**Computed values of maximum atomic spin moment and density of states near the Fermi level: crystals that contain oxygen**

This table contains calculated maximum atomic spin moment and density of states near the Fermi level for 7 crystals that contain oxygen. Method: PBE. Program: CP2K 2026.2. The calculations used structures previously relaxed with PBEsol. The mean atomic mass follows directly from the formula of each crystal and is not a result of the calculations.

| crystal | structure | max. spin moment of an atom (μB) | mean atomic mass (u) | DOS within 0.2 eV of the Fermi level (states/eV per atom) |
|---|---|---|---|---|
| SrRuO3 | P4/mbm | 0.000 | 47.3 | 1.113 |
| RuPbO3 | Imma | 0.914 | 71.3 | 0.674 |
| MnFeSb2O6 | R3 | 3.855 | 45.0 | 0.317 |
| Ti2Te2O | P-6m2 | 0.000 | 73.4 | 1.028 |
| MnGa2SiO6 | P-6m2 | 4.329 | 31.8 | 0.134 |
| ZnCuO2 | P-4m2 | 0.583 | 40.2 | 0.357 |
| CaRu2GeO6 | Fm-3m | 0.000 | 41.1 | 1.088 |

Crystals with a larger maximum atomic spin moment tend to have a lower density of states near the Fermi level. Against the trend, RuPbO3, although its maximum atomic spin moment (0.914 μB) is larger than that of ZnCuO2 (0.583 μB), has a density of states near the Fermi level of 0.674 states/eV per atom, which is higher than the 0.357 states/eV per atom of ZnCuO2. Among the 3 crystals that contain ruthenium, the maximum atomic spin moment averages 0.305 μB. The other crystals average 2.192 μB.